**Elastic constant C44 and elastic constant C11 of crystals that contain tin**

Calculated values (PET-OMat-S, UPET 0.3.1) of the elastic constant C44 and elastic constant C11 for 6 crystals that contain tin follow.

| crystal | C44 (GPa) | C11 (GPa) |
|---|---|---|
| Ni2PdSn (Heusler) | 84.37 | 139.74 |
| LaCeAl2Sn2 (P-6m2) | 46.75 | 108.73 |
| MnCr3GaSn (P4mm) | 68.14 | 256.39 |
| NiAg2Sn (Heusler) | 44.67 | 79.36 |
| Ag5AuSn6 (P-3m1) | 18.53 | 58.50 |
| Au3Pd4Sn2 (P-3m1) | 36.28 | 87.74 |

Elastic constant C44 ranges from 18.53 GPa for Ag5AuSn6 to 84.37 GPa for Ni2PdSn. As a rule, a higher elastic constant C11 goes with a higher elastic constant C44, though not in every case. MnCr3GaSn and Ni2PdSn do not fit. The elastic constant C11 is higher for MnCr3GaSn (256.39 GPa against 139.74 GPa), while the elastic constant C44 of MnCr3GaSn is lower (68.14 GPa against 84.37 GPa).